# Calculated band gaps of crystals of space group Pm that contain phosphorus

Here we look at 8 crystals of space group Pm that contain phosphorus. Their band gaps, as listed below, are results of calculations with PBE, performed in ABINIT. We should point out that the mean atomic mass is simply obtained from the formula and was not calculated.

```
crystal      mean atomic mass (u)  band gap (eV)
In4Sb2AsP                   101.1          0.000
ZrHfCoP                      89.9          0.000
Ga4Sb2AsP                    78.5          0.000
AlGaSbP                      62.4          0.223
Al5GaSb4AsP                  66.5          0.466
B4Sb2AsP                     49.1          0.522
Al4Sb2AsP                    57.2          0.714
Al2GaBP4                     32.3          0.887
```

When we compare mean atomic mass and band gap, we find that they tend to move in opposite directions: a higher mean atomic mass mostly goes with a smaller band gap. Not every crystal fits this picture. For Al5GaSb4AsP the mean atomic mass is 66.5 u, which is higher than the 62.4 u of AlGaSbP, but for AlGaSbP the band gap is 0.223 eV, and that of Al5GaSb4AsP, 0.466 eV, is larger. Averaged over the 4 crystals that contain aluminium, the band gap comes to 0.573 eV, compared with 0.131 eV for the others. The series B4Sb2AsP 0.522 eV, Al4Sb2AsP 0.714 eV, Ga4Sb2AsP 0.000 eV, In4Sb2AsP 0.000 eV is instructive. Only one element changes, moving down a group of the periodic table, but the band gap does not change in one direction throughout. Measured band gaps are usually larger than those calculated with PBE.